## Results for crystals that contain gallium: band gaps

With VASP, the band gaps were computed at the revPBE level for 19 crystals that contain gallium, which are collected in the following table. Relaxed structures from PBEsol served as input for the calculations reported here. Unlike the other columns, the mean atomic mass is determined by the composition alone and does not come from the calculations.

```
crystal       structure  band gap (eV)  mean atomic mass (u)
Al2GaN3            P3m1          3.168                    28
AlGaO3              R-3          4.158                    29
LiGaS2              R3m          0.805                    35
Sc2GaInO6            R3          3.463                    37
Ga2O3              R-3c          2.808                    37
AlGa2InO6            R3          2.804                    38
GaInO3              R-3          1.872                    47
Ga7As3P4             R3          1.372                    60
GaAlAs2              Cm          1.052                    62
GaAlAs2             R3m          0.921                    62
Mn6GaSn           P-6m2          0.000                    65
AlGa2As3           P3m1          0.803                    65
GaAs        zinc blende          0.469                    72
AlGaInAs3            Pc          0.596                    73
AlGaInAs3            Pm          0.514                    73
Ga2InSb2N          P3m1          0.000                    85
Ga2InSb2P          P3m1          0.000                    88
Ga2InSb2As         P3m1          0.000                    95
Ga3Bi2P            Imm2          0.000                   110
```

Of the crystals listed, 5 contain oxygen. Their mean band gap is 3.021 eV, against 0.693 eV for the remaining entries. The band gap and the mean atomic mass largely run in opposite directions: the higher the mean atomic mass, the smaller the band gap in most cases. One deviation is found for GaInO3 and LiGaS2. The mean atomic mass is 47 u for GaInO3 and 35 u for LiGaS2, while the band gap is 1.872 eV and 0.805 eV, so the band gap of GaInO3 is larger despite its higher mean atomic mass. Band gaps obtained with revPBE are, as a rule, smaller than measured band gaps.